The table reports change in volume per atom and substitution energy for 10 point defects in crystals that contain nitrogen. These values were not measured but calculated, with PBEsol in VASP 6.6.1.

```
crystal,crystal structure,defect,change in volume (%),substitution energy (eV)
Al2GaIn3N6,P3m1,"Sc-doped, cell of 36 atoms",-0.57,-3.54
Y2ScInN4,R3m,"Si-doped, cell of 32 atoms",-0.90,-0.48
Ti2InN,P6_3/mmc,"O-doped, cell of 32 atoms",-0.11,-0.93
Sc2Ga3InN6,Pm,"Sn-doped, cell of 24 atoms",3.43,1.27
AlGa4N5,I-4,"Se-doped, cell of 30 atoms",5.92,3.39
Hf2TiCN2,P-3m1,"Sn-doped, cell of 24 atoms",0.79,6.13
Al2GaN3,I4/mmm,"S-doped, cell of 30 atoms",6.37,3.70
Zr3HfN4,Cmmm,"Ti-doped, cell of 32 atoms",-0.92,0.41
GaAl3N4,Pm-3m,"Se-doped, cell of 32 atoms",7.97,7.05
V3Ga3N8,Pm,"Si-doped, cell of 28 atoms",1.70,1.58
```

- Crystals with a larger change in volume per atom tend to have a higher substitution energy as well.
- The tendency does not hold for Sc-doped Al2GaIn3N6 and Ti-doped Zr3HfN4. With a change in volume per atom of -0.57 %, Sc-doped Al2GaIn3N6 exceeds Ti-doped Zr3HfN4 (-0.92 %), but its substitution energy, -3.54 eV, is lower than that of Ti-doped Zr3HfN4, 0.41 eV.
- A further exception is given by Sn-doped Sc2Ga3InN6 and Sn-doped Hf2TiCN2: Sn-doped Sc2Ga3InN6 has the larger change in volume per atom (3.43 % against 0.79 %), yet its substitution energy of 1.27 eV is lower than that of Sn-doped Hf2TiCN2 (6.13 eV).
- Averaged over the 4 crystals that contain indium, the substitution energy is -0.92 eV. For the other crystals, the average is 3.71 eV.

The energies reported are those of neutral defects, for which atoms are exchanged with the pure elements.